Crystals that contain lutetium and their volume per atom and formation energy

The calculations cover 9 crystals that contain lutetium. They were run with MACE-MPA-0 in MACE 0.3.16. The table collects the resulting volume per atom and formation energy. Note the difference in origin: the mean atomic mass is set by the formula, while the other values are calculated.

| crystal | mean atomic mass (u) | volume per atom (Å³) | formation energy (eV/atom) |
|---|---|---|---|
| LuTaO4 (P2/c) | 69.99 | 12.627 | -3.4726 |
| LuYTa2O8 (C2) | 62.81 | 12.325 | -3.4413 |
| LaLuAl2O6 (Pmma) | 46.38 | 10.644 | -3.4332 |
| LuPO4 (P2_1/c) | 44.99 | 11.095 | -3.1551 |
| Ba2LuSbO6 (Fm-3m) | 66.74 | 14.930 | -2.8745 |
| Ba2LuCu3O7 (Pmmm) | 57.87 | 13.509 | -1.9633 |
| Lu3InN4 (C2/m) | 86.97 | 13.010 | -1.4120 |
| LuGa3 (Cu3Au type) | 96.03 | 18.639 | -0.5119 |
| LuYHg6 (R-3m) | 183.43 | 23.377 | -0.2833 |

The highest formation energy in the table is that of LuYHg6. The lowest is that of LuTaO4. Crystals with a higher formation energy mostly have a larger volume per atom as well. This is a tendency, not a strict rule. An exception appears with LaLuAl2O6 and LuTaO4. Of the two, LaLuAl2O6 has the higher formation energy: -3.4332 eV/atom versus -3.4726 eV/atom. Its volume per atom, however, is smaller: 10.644 Å³ versus 12.627 Å³. Split the table into two groups. The 6 crystals that contain oxygen average -3.0567 eV/atom in formation energy. The rest average -0.7357 eV/atom.